Volumes per atom for crystals of four elements

We calculated the volumes per atom of 8 crystals of four elements. The method was PBE, and the program was the unnamed code. The results are in the table. The mean atomic mass was not a result of the calculations. It followed from the formula.

```
crystal,volume per atom (Å³),mean atomic mass (u)
Zr2Mo2Si3Ge (Pm),17.0,66.4
Ti2Ge2TeO (P4mm),17.0,64.1
Ti3NbSi2Ge2 (Pm),15.7,54.7
HfNbAlC (P-6m2),15.6,77.6
BaCaHf2O6 (I-42m),14.0,63.0
Ni5Pt3Si7Ge (Pm),13.7,71.7
Al6NiRh3Ir2 (Pmmm),13.4,76.1
Sr2TiNbO6 (I4/m),12.8,41.2
```

Knowing the mean atomic mass did not help to predict the volume per atom here. The two were not clearly related. Among the crystals that contain germanium, 4 in all, the volume per atom averaged 15.8 Å³. The remaining crystals averaged 13.9 Å³.